## Volumes per atom of crystals of three elements

Calculated values of volumes per atom are reported here for 7 crystals of three elements. They were obtained with VASP 6.6.1 at the r2SCAN level. The mean atomic mass listed in the table is not a calculated quantity but follows directly from the chemical formula.

```
crystal                volume per atom (Å³)  mean atomic mass (u)
TiCu2O4 (spinel)                       10.5                  34.1
MgCd3O4 (Cmmm)                         12.3                  53.2
Co2NiSi6 (P-3m1)                       12.6                  38.3
SrSb2O6 (P-31m)                        14.6                  47.5
HfIrAs (half-Heusler)                  18.8                 148.5
Zn3Se2S (Imm2)                         21.6                  64.4
GeSnSe2 (Cm)                           25.9                  87.3
```

On the whole, the mean atomic mass tends to be higher where the volume per atom is larger. Co2NiSi6 and MgCd3O4 depart from this trend: Co2NiSi6 has the larger volume per atom (12.6 Å³ against 12.3 Å³), yet its mean atomic mass is lower (38.3 u against 53.2 u). The 3 crystals that contain oxygen have a mean volume per atom of 12.5 Å³, compared with 19.7 Å³ for the remainder.